We calculated the volumes per atom of 10 crystals that contain oxygen with PET-OMAD-S. The runs were done in UPET. The table shows the results. Mean atomic mass is fixed by the formula. It is not an output of the calculations.

```
crystal       structure  volume per atom (Å³)  mean atomic mass (u)
ZrSiO4             Cmmm                  10.3                    31
NaLiO      half-Heusler                  11.5                    15
K2TaNbO6           Pmm2                  12.7                    45
TaVO5                Cm                  12.9                    45
PbO2               Pa-3                  13.0                    80
Ca4SnPbO8          P2/m                  13.3                    44
SrRu2O6           P-31m                  13.5                    43
WMoO6              P4cc                  13.6                    47
W3MoO12          P4/mmm                  13.7                    52
HgPbO3              R32                  14.5                    91
```

The volume per atom is largest for HgPbO3 (14.5 Å³) and smallest for ZrSiO4 (10.3 Å³). Crystals with a higher mean atomic mass mostly have a larger volume per atom. One exception is K2TaNbO6. It has a higher mean atomic mass than SrRu2O6 (45 u against 43 u), but a smaller volume per atom (12.7 Å³ against 13.5 Å³).